## Formation energy and volume per atom of crystals of space group Fddd: calculated values

Calculated values of the formation energy and volume per atom are reported here for 9 crystals of space group Fddd. All calculations were carried out in UPET at the PET-OMat-S level.

```
crystal,formation energy (eV/atom),volume per atom (Å³)
Al2Co,-0.421,14.0
TiSi2,-0.552,14.1
VPdPt,-0.439,14.6
NbSi2,-0.546,14.8
HfSi2,-0.472,16.3
ZrSi2,-0.551,16.7
TiBrCl,-1.104,22.8
K2LiVS4,-1.189,26.8
K2TaAgS4,-1.054,29.2
```

For K2TaAgS4 a volume per atom of 29.2 Å³ was obtained, the largest in the set, and for Al2Co one of 14.0 Å³, the smallest. Where the volume per atom is larger, the formation energy is mostly lower. Against the trend, a larger volume per atom is found for HfSi2 than for TiSi2 (16.3 Å³ and 14.1 Å³), whereas the formation energy of HfSi2 is higher: −0.472 eV/atom, compared with −0.552 eV/atom. For the 4 entries that contain silicon, the mean volume per atom comes to 15.5 Å³. The other entries give a mean of 21.5 Å³.